# Density of states near the Fermi level, change in volume per atom and substitution energy of boron-doped crystals that contain carbon

For 19 boron-doped crystals that contain carbon I calculated the density of states near the Fermi level, change in volume per atom and substitution energy with PBEsol, using VASP, and collected the results below.

```
crystal     crystal structure                                                            defect  DOS within 0.4 eV of the Fermi level (states/eV per atom)  change in volume (%)  substitution energy (eV)
Al2Mo3C                P4_132                                         B-doped, cell of 24 atoms                                                        0.6                 0.843                      -0.1
TiAl2Mo3C2               P3m1                                         B-doped, cell of 32 atoms                                                        0.5                 0.609                       0.5
Ti2AlC               P6_3/mmc                                         B-doped, cell of 32 atoms                                                        0.4                 0.916                       1.6
Zr3TaAl2C2               P3m1                                         B-doped, cell of 32 atoms                                                        0.4                 0.906                       1.5
Hf3Al2WC2                P3m1                                         B-doped, cell of 32 atoms                                                        0.4                 0.549                       0.2
TiNbC2                   R-3m                                         B-doped, cell of 28 atoms                                                        0.3                 0.672                       0.5
Hf2TlC               P6_3/mmc                                         B-doped, cell of 32 atoms                                                        0.3                 0.918                       1.1
ZrTaC2                   R-3m                                         B-doped, cell of 28 atoms                                                        0.3                 0.671                       0.5
HfTa2C3                 P-3m1                                         B-doped, cell of 24 atoms                                                        0.3                 0.763                       0.5
ZrTa2C3                 P-3m1                                         B-doped, cell of 36 atoms                                                        0.3                 0.512                       0.5
WSiC2                    P3m1                                         B-doped, cell of 36 atoms                                                        0.3                 0.971                       0.8
Zr2CN                    R-3m                                         B-doped, cell of 28 atoms                                                        0.3                 0.813                       1.0
MoSi3C4                  P3m1                                         B-doped, cell of 32 atoms                                                        0.2                 1.278                       1.6
ScTaCO                  P-6m2                                         B-doped, cell of 32 atoms                                                        0.2                 0.820                       1.3
Zr2CS                P6_3/mmc                                         B-doped, cell of 32 atoms                                                        0.2                 0.743                       0.6
SiC                    I4/mmm  B-doped, +2% biaxial strain in the (001) plane, cell of 32 atoms                                                        0.2                 0.849                       0.9
Hf4C3N                   R-3m                                         B-doped, cell of 32 atoms                                                        0.2                 0.644                       1.2
Si3Ge2C                  P3m1                                         B-doped, cell of 24 atoms                                                        0.1                -4.008                      -0.2
Ge2PbC3                  P3m1                                         B-doped, cell of 24 atoms                                                        0.1                -4.479                       0.2
```

The largest change in volume per atom belongs to B-doped MoSi3C4 (1.278 %), the smallest to B-doped Ge2PbC3 (-4.479 %). Substitution energy and change in volume per atom tend to move together here. The crystals with a higher substitution energy mostly show a larger change in volume per atom. Compare B-doped Hf4C3N and B-doped Al2Mo3C: B-doped Hf4C3N has a substitution energy of 1.2 eV and B-doped Al2Mo3C one of -0.1 eV, so B-doped Hf4C3N has the higher substitution energy. Its change in volume per atom is smaller, though: 0.644 % for B-doped Hf4C3N, 0.843 % for B-doped Al2Mo3C. Defect energies are given for neutral defects, with atoms exchanged with the pure elements.